This table gives calculated values of the minimum direct gap, shear modulus and Debye temperature for 8 crystals that contain indium. The calculations were carried out with PBE in SIESTA 5.4.2.

```
crystal,minimum direct gap (eV),shear modulus (GPa),elastic Debye temperature (K)
Cs2InBiBr6 (Fm-3m),0.6,7.1,124.1
InCuW2O8 (P2),0.6,44.1,348.2
YIn2N3 (P-3m1),0.7,83.3,468.6
Sc3InN4 (Pm-3m),0.7,127.5,706.5
ScInN2 (P3m1),1.4,46.6,407.8
InCdS2Br (C2/m),1.4,17.2,212.5
AlInP2 (R3m),1.5,37.7,375.4
Sc2Al2InN5 (R-3m),2.4,125.5,743.3
```

Of all the entries, Cs2InBiBr6 shows the lowest shear modulus and Sc3InN4 the highest, with values of 7.1 GPa and 127.5 GPa respectively. As a rule, though not without exceptions, the crystals whose Debye temperature is higher are also those whose shear modulus is higher. A case that does not fit is that of AlInP2 and InCuW2O8. The Debye temperature is 375.4 K for AlInP2 and 348.2 K for InCuW2O8, and the shear modulus is 37.7 GPa and 44.1 GPa, so the crystal with the higher Debye temperature here has the lower shear modulus. If the table is divided into the 4 crystals that contain nitrogen and the others, the mean shear modulus of the two groups is 95.7 GPa and 26.5 GPa respectively.